**A table of point defects in crystals that contain selenium with their substitution energy and change in volume per atom**

We list below the substitution energy and change in volume per atom of 6 point defects in crystals that contain selenium. None of these numbers is measured: all come from MACE-MPA-0 calculations run in MACE.

```
crystal       crystal structure                      defect  substitution energy (eV)  change in volume (%)
Zn5TeSe2S2                 Imm2  Sb-doped, cell of 30 atoms                      2.15                   1.7
Zn2Cd2TeSe3                Pmm2  Sb-doped, cell of 32 atoms                      1.71                   1.3
Mg2CdSe3                     Cc   I-doped, cell of 36 atoms                      0.93                   1.1
Cu3AsSe4                  I-42m  Sn-doped, cell of 32 atoms                     −1.09                   1.0
Cd3Hg3Te4Se2                 Cm  Al-doped, cell of 24 atoms                     −0.29                  −0.7
SnPbSe2                    R-3m  In-doped, cell of 28 atoms                      0.32                  −1.1
```

Of all the crystals in the table, Sb-doped Zn5TeSe2S2 has the highest substitution energy, 2.15 eV, and Sn-doped Cu3AsSe4 the lowest, −1.09 eV. On the whole, the substitution energy is higher where the change in volume per atom is larger, although this is a tendency and not a strict rule. Sn-doped Cu3AsSe4 and In-doped SnPbSe2 go against the tendency. Although the change in volume per atom of Sn-doped Cu3AsSe4 is larger (1.0 % versus −1.1 %), its substitution energy is lower than that of In-doped SnPbSe2 (−1.09 eV versus 0.32 eV). Averaged over the 3 crystals that contain tellurium, the substitution energy is 1.19 eV, compared with 0.05 eV for the remaining crystals. Defect energies are for atoms exchanged with the pure elements, and the defects are neutral.